## Results for crystals that contain zirconium: mean nearest-neighbour distance and formation energy

Listed below are 11 crystals that contain zirconium together with their mean nearest-neighbour distance and formation energy. Each value is the result of a vdW-DF-cx calculation performed in SIESTA.

\begin{tabular}{lrrr}
\hline
crystal & structure & mean nearest-neighbour distance (Å) & formation energy (eV/atom) \\
\hline
ZrTiPb2O6 & I4mm & 2.076 & -2.72 \\
PbZrO3 & Amm2 & 2.128 & -2.71 \\
ZrTiN & Pmn2\_1 & 2.137 & -1.55 \\
Zr2NbN3 & Immm & 2.246 & -1.95 \\
PbZrO3 & cubic perovskite & 2.251 & -2.68 \\
ZrHfN2 & C2/m & 2.264 & -2.15 \\
Zr4CN3 & C2/m & 2.291 & -1.95 \\
Zr3CN2 & C2/m & 2.292 & -1.87 \\
ZrTaS4 & P2/m & 2.488 & -1.50 \\
ZrTiSi2 & Cmmm & 2.644 & -0.59 \\
ZrPd4Te5Se5 & P3m1 & 2.673 & -0.39 \\
\hline
\end{tabular}

A larger mean nearest-neighbour distance mostly goes together with a higher formation energy in this table. Not every pair follows the trend, however. ZrHfN2 has a larger mean nearest-neighbour distance than ZrTiN, with 2.264 Å compared with 2.137 Å, but its formation energy of -2.15 eV/atom is lower than the -1.55 eV/atom of ZrTiN.